### Calculated values of bulk modulus and volume per atom across crystals of two elements

The table lists the bulk modulus and volume per atom of 18 crystals of two elements. We calculate all values with r2SCAN+SOC in VASP 6.6.1.

| crystal | bulk modulus (GPa) | volume per atom (Å³) |
|---|---|---|
| InSb (wurtzite) | 44.6 | 35.26 |
| TlCl (rock salt) | 22.2 | 33.07 |
| YBi (rock salt) | 58.8 | 31.47 |
| YSb (rock salt) | 63.7 | 29.94 |
| YPb3 (Cu3Au type) | 54.4 | 28.72 |
| InAs (wurtzite) | 56.8 | 28.47 |
| Mg2Sn (antifluorite) | 45.9 | 25.84 |
| Ge3As4 (P-43m) | 56.1 | 23.32 |
| ScIn3 (Cu3Au type) | 64.3 | 22.71 |
| Si3As4 (P-43m) | 66.6 | 21.59 |
| Mg2Si (antifluorite) | 59.0 | 21.12 |
| YF3 (ReO3 type) | 78.1 | 20.58 |
| InF3 (ReO3 type) | 96.6 | 17.80 |
| TaAs (I4_1md) | 186.3 | 17.41 |
| ScAl3 (Cu3Au type) | 94.0 | 17.05 |
| ScF3 (ReO3 type) | 99.1 | 16.51 |
| InN (rock salt) | 190.2 | 12.67 |
| ScN (rock salt) | 214.9 | 11.45 |

The highest bulk modulus belongs to ScN (214.9 GPa) and the lowest bulk modulus to TlCl (22.2 GPa). The bulk modulus and the volume per atom run in opposite directions: where the bulk modulus is higher, the volume per atom is usually smaller. The trend does not hold for YBi and Mg2Sn. Although the bulk modulus of YBi is higher (58.8 GPa against 45.9 GPa), its volume per atom is larger (31.47 Å³ against 25.84 Å³). Another exception involves Ge3As4 and YSb. Here YSb shows the higher bulk modulus, 63.7 GPa against 56.1 GPa, and nevertheless a larger volume per atom, 29.94 Å³ against 23.32 Å³ for Ge3As4. Although the bulk modulus of YBi (58.8 GPa) is close to that of Mg2Si (59.0 GPa), their volume per atom differs clearly, at 31.47 Å³ and 21.12 Å³.